We calculated the electron affinity, band gap and ionisation energy of 6 single layers that contain oxygen with optB86b-vdW, using VASP, and the results are listed below. The crystal structures had been relaxed with PBE+D3(BJ) before these calculations.

| crystal | electron affinity (eV) | band gap (eV) | ionisation energy (eV) |
|---|---|---|---|
| LaIO | 3.275 | 3.399 | 6.67 |
| MgH2O2 | 1.683 | 2.956 | 4.64 |
| Tl2O | 3.952 | 1.008 | 4.96 |
| CaH2O2 | 1.614 | 3.398 | 5.01 |
| AgNO2 | 5.236 | 1.325 | 6.56 |
| ZnWO4 | 4.281 | 3.545 | 7.83 |

Crystals with a larger band gap tend to have a higher ionisation energy as well, though not in every case. Compare MgH2O2 with Tl2O: MgH2O2 has a larger band gap (2.956 eV versus 1.008 eV), and still its ionisation energy of 4.64 eV is lower than the 4.96 eV of Tl2O. The band gap of LaIO (3.399 eV) is very close to that of CaH2O2 (3.398 eV). Their ionisation energy, 6.67 eV and 5.01 eV, is clearly different.